Results for films with (010) faces that contain tellurium: minimum direct gap and electron affinity

The minimum direct gap and electron affinity of 13 films with (010) faces that contain tellurium were computed with the unnamed code, using r2SCAN, and are shown in the following table. All structures come from a preceding relaxation carried out with PBEsol.

| crystal | crystal structure | film | minimum direct gap (eV) | electron affinity (eV) |
|---|---|---|---|---|
| Zn5TeSe2S2(010) | Imm2 | 8.0 Å | 2.02 | 3.4 |
| ScGe2SbTe5(010) | Cm | 8.9 Å | 0.46 | 4.4 |
| Pt2TeSe2S(010) | Cm | 3.8 Å | 0.80 | 4.2 |
| In4Te3O3(010) | Cm | 6.3 Å | 0.97 | 4.7 |
| GeTe2O6(010) | P2_1/c | 6.9 Å | 3.08 | 3.8 |
| Ge4Sn2Te3Se3(010) | Cm | 12.5 Å | 0.72 | 4.0 |
| Ge2BiSbTe5(010) | Cm | 12.1 Å | 0.58 | 4.0 |
| GeSn4Te2S3(010) | R3m | 8.3 Å | 1.13 | 3.7 |
| GeSnSb2Te5(010) | Cm | 12.2 Å | 0.60 | 4.0 |
| ZnCd3HgTe5(010) | Cm | 9.1 Å | 1.71 | 3.7 |
| Ag2Te(010) | P2_1/c | 4.4 Å | 0.52 | 3.8 |
| LiTa2AgTe6(010) | C2/m | 7.3 Å | 0.25 | 4.9 |
| ZnBe2CdTe3Se(010) | Cm | 6.2 Å | 2.08 | 3.8 |

- The electron affinity ranges from 3.4 eV for Zn5TeSe2S2(010) to 4.9 eV for LiTa2AgTe6(010).
- On the whole, a larger electron affinity goes together with a smaller minimum direct gap in this table.
- One exception is In4Te3O3(010). Its electron affinity is larger than that of Ag2Te(010) (4.7 eV against 3.8 eV), and still its minimum direct gap, at 0.97 eV, is larger than that of Ag2Te(010), at 0.52 eV.